**Crystals that contain caesium: band gap, static permittivity and Poisson's ratio**

All values in the table are calculated. They cover the band gap, static permittivity and Poisson's ratio of 7 crystals that contain caesium and come from PBEsol runs in VASP.

| crystal | structure | band gap (eV) | static relative permittivity | Poisson's ratio |
|---|---|---|---|---|
| Cs2LiGaH6 | P-3m1 | 1.479 | 8.88 | 0.21 |
| CsI | CsCl type | 3.819 | 7.71 | 0.24 |
| CsCl | P6_3/mmc | 4.569 | 4.33 | 0.39 |
| Cs2Pd3S4 | Fmmm | 1.294 | 9.89 | 0.32 |
| CsAu | CsCl type | 0.766 | 9.64 | 0.27 |
| Cs2InAgF6 | Fm-3m | 1.856 | 9.38 | 0.37 |
| CsScSe2 | R-3m | 1.152 | 15.89 | 0.25 |

The largest band gap belongs to CsCl (4.569 eV), the smallest band gap to CsAu (0.766 eV). In most cases a crystal with a larger band gap has a lower static permittivity. The tendency does not hold for Cs2Pd3S4 against CsAu: the band gap is larger for Cs2Pd3S4 (1.294 eV against 0.766 eV), whereas its static permittivity is higher (9.89 against 9.64).